Calculations with r2SCAN, performed in the unnamed code, yield the lattice parameter a, effective electron mass and elastic constant C13 of the 9 crystals of space group R32 listed below.

```
crystal   a (Å)  electron mass (mₑ)  C13 (GPa)
ScGaO3   5.1508                0.50      134.4
ScAlO3   5.0672                2.01      129.9
CrBiO3   5.6253                1.29      127.8
AlInO3   5.1805                0.29      125.9
YAlO3    5.3490                0.56      124.2
ScInO3   5.4098                0.37      123.0
YInO3    5.6270                0.35      112.6
CdSnO3   5.5688                0.19      106.0
GaInS3   6.3886                0.10       54.0
```

The elastic constant C13 ranges from 54.0 GPa for GaInS3 to 134.4 GPa for ScGaO3. Crystals with a larger lattice parameter a tend to have a lower elastic constant C13. Of CrBiO3 and YAlO3, it is CrBiO3 that has the larger lattice parameter a (5.6253 Å, against 5.3490 Å for YAlO3). Its elastic constant C13, however, is higher: 127.8 GPa against 124.2 GPa.